### Computed values of band gaps, crystals of two elements

For 9 crystals of two elements, we calculated the band gaps with G0W0@PBEsol, using VASP. The results are collected in the following table. All calculations start from structures relaxed beforehand with r2SCAN+rVV10. Keep in mind that the mean atomic mass comes from the chemical formula, not from the calculations.

```
crystal  structure  mean atomic mass (u)  band gap (eV)
BN           P-6m2                  12.4          5.996
BN        P6_3/mmc                  12.4          5.103
AlN          P-6m2                  20.5          3.049
GaN          P-6m2                  41.9          2.428
Te2C          Pa-3                  89.1          2.268
Te2C          Pbcn                  89.1          1.632
WS2            R3m                  82.7          1.558
WSe2      P6_3/mmc                 113.9          1.323
MoTe2     P6_3/mmc                 117.0          1.030
```

The band gap is largest for BN (P-6m2) (5.996 eV) and smallest for MoTe2 (1.030 eV). In most cases, the crystal with the larger band gap has the lower mean atomic mass.

An exception: Te2C (Pa-3) has a band gap of 2.268 eV and WS2 one of 1.558 eV, so the band gap of Te2C (Pa-3) is larger. Even so, the mean atomic mass of Te2C (Pa-3) (89.1 u) is higher than that of WS2 (82.7 u). If you take only the 4 crystals that contain nitrogen, the mean band gap is 4.144 eV, compared with 1.562 eV for the rest. The series BN (P-6m2) 5.996 eV, AlN 3.049 eV, GaN 2.428 eV shows a steady drop in the band gap as the element moves down the group.